## Results table: work function and density of states near the Fermi level of films with (010) faces

Below are 6 films with (010) faces with their work function and density of states near the Fermi level, as calculated using CP2K with optB88-vdW. The crystal structures had been relaxed with PBEsol before these calculations.

| crystal | crystal structure | film | work function (eV) | DOS within 0.2 eV of the Fermi level (states/eV per atom) |
|---|---|---|---|---|
| TaNb(010) | Cmmm | 4.6 Å | 4.899 | 1.33 |
| TiVSi4(010) | Amm2 | 3.5 Å | 4.802 | 1.15 |
| TiPdSi2(010) | Pmc2_1 | 9.5 Å | 4.769 | 0.54 |
| CuAg2Sn(010) | Pm | 20.6 Å | 4.672 | 0.29 |
| Hf2NiCu(010) | Amm2 | 9.7 Å | 3.898 | 0.95 |
| TiNb2CN2(010) | Imm2 | 8.7 Å | 3.349 | 0.47 |

The largest work function in the table belongs to TaNb(010) (4.899 eV), the smallest to TiNb2CN2(010) (3.349 eV). Density of states near the Fermi level and work function tend to rise together here, with some exceptions. One exception: Hf2NiCu(010) has the higher density of states near the Fermi level (0.95 states/eV per atom against 0.54 states/eV per atom for TiPdSi2(010)), yet its work function (3.898 eV) is smaller than that of TiPdSi2(010) (4.769 eV).